## Log entry: volume per atom and density of states near the Fermi level of crystals that contain molybdenum

I calculated the volume per atom and density of states near the Fermi level of 15 crystals that contain molybdenum with r2SCAN+D3(BJ) in the unnamed code, and the table below lists the results. Unlike the other columns, the mean atomic mass is not computed but read off the formula.

\begin{tabular}{lrrrr}
\hline
crystal & structure & volume per atom (Å³) & mean atomic mass (u) & DOS within 0.2 eV of the Fermi level (states/eV per atom) \\
\hline
MoSiC2 & P6\_3mc & 11.51 & 37 & 0.304 \\
MoB & I4\_1/amd & 10.17 & 53 & 0.307 \\
NbMo3C2N2 & P3m1 & 10.33 & 54 & 0.267 \\
MoN & P6\_3/mmc & 9.89 & 55 & 0.348 \\
HfMo3N4 & I4/mmm & 10.37 & 65 & 0.624 \\
TaWMoS6 & Cm & 18.26 & 73 & 0.279 \\
WMoN2 & P-3m1 & 9.91 & 77 & 0.421 \\
PtMoSeS3 & Pm & 19.01 & 78 & 0.494 \\
TaMoSe2S2 & P-6m2 & 19.92 & 83 & 0.415 \\
Hf2TiMoN2 & Amm2 & 13.57 & 88 & 0.475 \\
CuRuMo2 & P4mm & 14.00 & 89 & 0.930 \\
CuRuMo2 & Cmmm & 13.89 & 89 & 0.642 \\
TaMoSe4 & P-6m2 & 21.21 & 99 & 0.393 \\
Ru3Mo & P6\_3/mmc & 13.81 & 100 & 0.885 \\
PtMoTe2Se2 & P3m1 & 23.27 & 117 & 0.490 \\
\hline
\end{tabular}

Where the volume per atom is larger, the mean atomic mass is usually higher too. The rule is not strict. I note TaMoSe2S2 as an exception. Against Ru3Mo, it has the larger volume per atom (19.92 Å³ against 13.81 Å³), while its mean atomic mass is lower (83 u against 100 u).